Calculations with r2SCAN in VASP give the density of states near the Fermi level and mean nearest-neighbour distance of the 11 films that contain nickel shown in the table.

```
crystal          crystal structure   film  DOS within 0.2 eV of the Fermi level (states/eV per atom)  mean nearest-neighbour distance (Å)
Ni2B(101)                   I4/mcm  4.8 Å                                                       0.48                               2.0324
Ni2Si(111)            antifluorite  6.1 Å                                                       0.30                               2.2370
NiAs2(001)                    Pnnm  3.6 Å                                                       0.60                               2.2694
NiSi(100)                     Pmmn  5.9 Å                                                       0.35                               2.2896
AlNiCu(110)                   I4mm  6.2 Å                                                       0.40                               2.4171
NiRu2Si2Ge(110)             P4/mmm  4.2 Å                                                       0.47                               2.4292
NiCu5(100)                    C2/m  4.1 Å                                                       0.41                               2.4407
LaNi2Si(11-20)                R-3m  8.0 Å                                                       0.77                               2.4539
ZnNi(110)                   P4/mmm  9.4 Å                                                       0.45                               2.4553
HfNiGe2(100)                Pmn2_1  5.8 Å                                                       0.47                               2.4588
Li2InNi(110)                 F-43m  4.3 Å                                                       0.44                               2.5410
```

The density of states near the Fermi level ranges from 0.30 states/eV per atom for Ni2Si(111) to 0.77 states/eV per atom for LaNi2Si(11-20). Within this set, the density of states near the Fermi level does not follow the mean nearest-neighbour distance in any clear way. Compare NiCu5(100) and LaNi2Si(11-20). Their mean nearest-neighbour distances are close (2.4407 Å and 2.4539 Å), while their densities of states near the Fermi level are not (0.41 states/eV per atom and 0.77 states/eV per atom).